Table of band gap, lattice parameter a and effective electron mass for crystals of space group Imm2 that contain sulfur

The table below lists the band gap, lattice parameter a and effective electron mass of 6 crystals of space group Imm2 that contain sulfur. All values were calculated with LDA in SIESTA.

```
crystal     band gap (eV)  a (Å)  electron mass (mₑ)
Mg3TeSeS             1.97  4.269                 0.2
Mg5TeSe2S2           1.84  4.185                 0.2
Na3LiZn2S4           1.58  3.842                 0.2
Zn5TeSe2S2           0.94  3.961                 0.1
WMoTe3S              0.38  3.409                 0.5
MnZnCdS3             0.34  3.893                 3.4
```

The lattice parameter a is largest for Mg3TeSeS (4.269 Å). It is smallest for WMoTe3S (3.409 Å). Crystals with a larger band gap tend to have a larger lattice parameter a as well. One exception is Na3LiZn2S4. Its band gap of 1.58 eV exceeds the 0.94 eV of Zn5TeSe2S2, but its lattice parameter a (3.842 Å) is smaller than that of Zn5TeSe2S2 (3.961 Å). Whether each of these crystals can actually be made is not settled by such calculations. Some are known only on paper.